Outward shift of the neighbours and maximum gap near the Fermi level for point defects in crystals that contain iodine

GPAW calculations with PBEsol gave the outward shift of the neighbours and maximum gap near the Fermi level of the 11 point defects in crystals that contain iodine tabulated below.

| crystal | crystal structure | defect | mean outward shift of neighbours (Å) | max. gap near the Fermi level (eV) |
|---|---|---|---|---|
| Cu4IBr3 | P-43m | Cu vacancy, cell of 31 atoms | -0.058 | 0.816 |
| CsTlICl | P4mm | Cs vacancy, cell of 31 atoms | 0.120 | 2.358 |
| Cs2SnI5Br | I4mm | I vacancy (site 2 of 2), cell of 35 atoms | 0.240 | 1.702 |
| Li2IBr | P3m1 | Li vacancy (next to 3 Br and 1 I), cell of 35 atoms | 0.069 | 4.236 |
| Cs3I2Br | Cmmm | Br vacancy, cell of 23 atoms | 0.063 | 3.040 |
| Cs2IBr | I4/mmm | I-on-Br antisite, −0.8% biaxial strain in the (001) plane, cell of 32 atoms | 0.055 | 4.056 |
| Cs3Rb2I3Br2 | I4/mmm | Br-on-I antisite (next to 2 Cs and 4 Rb), cell of 30 atoms | -0.088 | 3.673 |
| Na3Li3I2Cl4 | P2/m | Cl vacancy (site 2 of 2), cell of 23 atoms | 0.037 | 1.487 |
| Li4PbSe2I2 | P4/mmm | Pb-on-Se antisite, cell of 36 atoms | 0.148 | 0.442 |
| KICl2 | P2_1/c | I vacancy (2-fold site), cell of 31 atoms | 0.467 | 1.927 |
| Cu4I3Cl | P-43m | Cl vacancy, cell of 31 atoms | -0.836 | 1.589 |

The outward shift of the neighbours and the maximum gap near the Fermi level show no clear relation in this table. Averaged over the 6 crystals that contain bromine, the maximum gap near the Fermi level is 2.921 eV. Over the others it is 1.561 eV.